The table lists the distance to the site's neighbours and change in volume per atom of 11 point defects in crystals that contain tin, which we calculate with MACE-MPA-0 in MACE.

```
crystal     crystal structure                      defect  mean distance to neighbours (Å)  change in volume (%)
SnO2                   rutile                    6.25% As                             2.50                   7.3
Mg4SiSnO8               F-43m                     6.25% P                             2.13                   5.4
TiSiGeSnO8               Imm2   P-doped, cell of 36 atoms                             2.27                   5.1
Pt3Sn4                   R-3m                      25% Pb                             2.97                   3.2
MgCdSiSnO6                 R3  Cu-doped, cell of 40 atoms                             2.45                   2.4
NiCuPd4Sn2               Pmmm  Ag-doped, cell of 32 atoms                             2.85                   1.8
Si5Ge7Sn2                Imm2  Al-doped, cell of 28 atoms                             2.51                   1.0
IrSn2                fluorite                    12.5% Pt                             2.81                   0.8
Si3GeSnC3                  Cm                     8.33% P                             2.12                   0.4
NaSn5                 P-42_1m  Al-doped, cell of 24 atoms                             3.35                  -1.2
Si7Sn                   P-43m  Ga-doped, cell of 32 atoms                             2.39                  -1.5
```

Sorting by distance to the site's neighbours leaves the change in volume per atom without a clear pattern. Of all entries, SnO2 with 6.25% As shows the largest change in volume per atom (7.3 %) and Ga-doped Si7Sn the smallest change in volume per atom (-1.5 %).